### Computed density, minimum direct gap and mean nearest-neighbour distance for crystals that contain germanium

This table lists 16 crystals that contain germanium with their density, minimum direct gap and mean nearest-neighbour distance. All values were calculated with LAK in VASP.

| crystal | density (g/cm³) | minimum direct gap (eV) | mean nearest-neighbour distance (Å) |
|---|---|---|---|
| Mg2Ge (antifluorite) | 3.090 | 2.045 | 2.7659 |
| SiGe2Sn (P-4m2) | 4.654 | 0.358 | 2.5278 |
| Si2GeSn (P-4m2) | 4.092 | 0.796 | 2.5057 |
| Si5GeSn2 (Cmm2) | 3.814 | 0.670 | 2.4697 |
| SiGe3 (P-4m2) | 4.410 | 1.133 | 2.4573 |
| Si4Ge3Sn (Pmm2) | 3.962 | 0.563 | 2.4562 |
| Si4GeSn (P3m1) | 3.575 | 0.790 | 2.4324 |
| Si5Ge3 (P3m1) | 3.432 | 0.950 | 2.4040 |
| Hf3GeO8 (Cmmm) | 9.714 | 2.022 | 2.1388 |
| ZnGe2O3 (C2/m) | 5.065 | 2.693 | 2.0043 |
| GeSnO4 (P-42_1m) | 6.498 | 1.898 | 1.9370 |
| Si3GeC4 (P3m1) | 3.904 | 4.166 | 1.8999 |
| Zr2SiGeO8 (C2/m) | 5.213 | 1.980 | 1.8795 |
| Sc2Ge2O7 (C2/m) | 4.103 | 5.146 | 1.8148 |
| SiGeO4 (Cmmm) | 5.289 | 4.241 | 1.8086 |
| GeO2 (P6_422) | 3.492 | 4.032 | 1.7350 |

As a tendency, minimum direct gap drops as mean nearest-neighbour distance grows. Entries with a larger mean nearest-neighbour distance generally show a smaller minimum direct gap. Against this tendency, Mg2Ge has a larger mean nearest-neighbour distance than Si4GeSn (2.7659 Å against 2.4324 Å) but a larger minimum direct gap (2.045 eV against 0.790 eV). For the crystals that contain tin, 6 in number, the mean minimum direct gap is 0.846 eV. The rest come to 2.841 eV. The largest minimum direct gap in the table belongs to Sc2Ge2O7, at 5.146 eV, and the smallest to SiGe2Sn, at 0.358 eV.